### Poisson's ratio, longitudinal speed of sound and minimum optical phonon frequency of crystals of two elements

The table lists Poisson's ratio, longitudinal speed of sound and minimum optical phonon frequency for 19 crystals of two elements. All values were calculated with PET-OMAD-S in UPET.

```
crystal              Poisson's ratio  longitudinal speed of sound (km/s)  min. optical phonon at Γ (cm⁻¹)
Bi4S3 (R-3m)                   0.314                                 2.8                             28.3
SrHf5 (P2/m)                   0.340                                 2.9                             40.8
CuAu3 (Cu3Au type)             0.397                                 3.4                             85.4
BaPt2 (cubic Laves)            0.328                                 3.5                             82.9
Ta8W (I4/mmm)                  0.422                                 3.6                             56.2
Ta3Nb (P4/mmm)                 0.436                                 3.6                             81.0
AuPt (WC type)                 0.405                                 3.8                             40.3
TaNb (P4/nmm)                  0.434                                 3.8                             97.1
PdSb2 (Pa-3)                   0.339                                 4.0                             65.9
TaMo (Cmmm)                    0.372                                 4.6                            159.8
TaMo2 (I4/mmm)                 0.341                                 5.2                            160.7
Al2S3 (Cc)                     0.189                                 5.4                             77.8
VPd2 (Immm)                    0.317                                 5.6                            138.1
HfN (NiAs type)                0.245                                 5.7                            124.0
ScNi2 (cubic Laves)            0.293                                 5.9                            110.3
VSe (WC type)                  0.237                                 6.1                            299.0
RuP2 (Pnnm)                    0.237                                 7.3                            165.2
Si9C (R3m)                     0.269                                 8.3                             75.0
FeP2 (Pnnm)                    0.199                                 8.3                            186.8
```

VSe and Bi4S3 mark the two ends of the range in minimum optical phonon frequency, with 299.0 cm⁻¹ and 28.3 cm⁻¹. On the whole, minimum optical phonon frequency follows longitudinal speed of sound: where the longitudinal speed of sound is higher, the minimum optical phonon frequency tends to be higher. Si9C and TaMo go against this: Si9C has the higher longitudinal speed of sound of the two (8.3 km/s against 4.6 km/s), yet its minimum optical phonon frequency is lower, 75.0 cm⁻¹ against 159.8 cm⁻¹.